**Point defects in crystals that contain tellurium: distance to the site's neighbours and change in volume per atom**

This table gives calculated values of the distance to the site's neighbours and change in volume per atom for 18 point defects in crystals that contain tellurium. The calculations were carried out with PET-OMAD-S in UPET.

```
crystal       crystal structure                                                                defect  mean distance to neighbours (Å)  change in volume (%)
AlInTeC                     R3m                                                              14.3% As                             2.42                -2.079
Hg2TeS                      R3m                                            As-doped, cell of 28 atoms                             2.55                -1.945
BeTe                   wurtzite                                            As-doped, cell of 36 atoms                             2.21                -1.377
ZnTe                   wurtzite                                            Si-doped, cell of 36 atoms                             2.37                -1.335
CdPbTeSe                    R3m                                                                25% Cl                             3.08                -1.250
Re3MoTe4S4                  R3m                                            As-doped, cell of 24 atoms                             2.62                -1.140
HgCdTe2                      Cm                                            Zn-doped, cell of 36 atoms                             2.66                -1.122
GeTe                        R3m  Au-doped, −1.5% biaxial strain in the (0001) plane, cell of 32 atoms                             2.92                -1.109
Sn2TeS                     R-3m                                             P-doped, cell of 28 atoms                             2.82                -1.021
TaAu3Te2S2                 Cmm2                     12.5% Bi, −0.8% biaxial strain in the (010) plane                             2.80                -0.111
Cu2HgSiTe4                I-42m                                            Cd-doped, cell of 40 atoms                             2.82                -0.037
MgZn4Te2Se3                  Cm                                                              16.7% As                             2.40                -0.019
ZnGaInTe4                   I-4                                            Li-doped, cell of 35 atoms                             2.73                -0.010
Pb4TeSe3                   Cmmm                                            Bi-doped, cell of 32 atoms                             3.12                -0.001
Zn2TeSe                    P3m1                                                              5.56% Al                             2.56                 0.430
BiSb3Te5Se                   P1                                            Br-doped, cell of 30 atoms                             3.21                 0.550
BaTe2                    I4/mcm                                                              12.5% Cs                             3.70                 1.834
Bi2Sb4Te7Se2                 Cm                                                               14.3% I                             3.23                 2.445
```

A larger distance to the site's neighbours usually goes together with a larger change in volume per atom in this table. Not every pair follows this rule. With 3.08 Å against 2.56 Å, CdPbTeSe with 25% Cl has a larger distance to the site's neighbours than Zn2TeSe with 5.56% Al, but its change in volume per atom is smaller: -1.250 % compared with 0.430 %. Likewise, Zn-doped HgCdTe2 has a larger distance to the site's neighbours than MgZn4Te2Se3 with 16.7% As (2.66 Å and 2.40 Å, respectively), and yet its change in volume per atom is smaller, with -1.122 % compared with -0.019 %.